The table lists density of states near the Fermi level and work function for 13 films with (111) faces that contain palladium. We compute all values with PBEsol in VASP.

```
crystal	crystal structure	film	DOS within 0.2 eV of the Fermi level (states/eV per atom)	work function (eV)
Fe3Pd(111)	Cu3Au type	4.2 Å	1.300	4.82
CoPd(111)	–	8 Å, Pd at the surface	0.870	5.17
ScPd3(111)	Cu3Au type	9.1 Å	0.689	4.55
PdPt(111)	–	9 Å, Pt at the surface	2.082	5.85
AuPd3(111)	Cu3Au type	9.1 Å	1.520	5.44
Cd3Pd(111)	–	7 Å, Cd at the surface	0.444	4.42
FePd3(111)	Cu3Au type	6.6 Å	0.943	5.12
Pd2Pt(111)	–	13 Å, Pt at the surface	2.157	5.87
Fe6PdPt(111)	–	8 Å, Pd at the surface	1.174	4.87
AuPd2(111)	–	13 Å, Au at the surface	1.344	5.30
TiPd3(111)	Cu3Au type	6.7 Å	0.482	5.02
Pd2Rh3(111)	–	11 Å, Pd at the surface	1.336	5.15
Co2Pd3(111)	–	11 Å, Co at the surface	1.251	4.85
```

The work function spans from 4.42 eV for Cd3Pd(111) to 5.87 eV for Pd2Pt(111). The density of states near the Fermi level and the work function tend to rise together here: a higher density of states near the Fermi level usually comes with a larger work function. Compare Fe3Pd(111) with CoPd(111): the density of states near the Fermi level of Fe3Pd(111) is higher (1.300 states/eV per atom against 0.870 states/eV per atom), and still its work function is smaller, at 4.82 eV against 5.17 eV. Likewise, the comparison of Co2Pd3(111) with FePd3(111) runs against the tendency. Co2Pd3(111) has the higher density of states near the Fermi level, 1.251 states/eV per atom compared with 0.943 states/eV per atom, but its work function of 4.85 eV is smaller than the 5.12 eV we compute for FePd3(111). Mean work function: 5.53 eV for the 3 crystals that contain platinum, 4.98 eV for all others.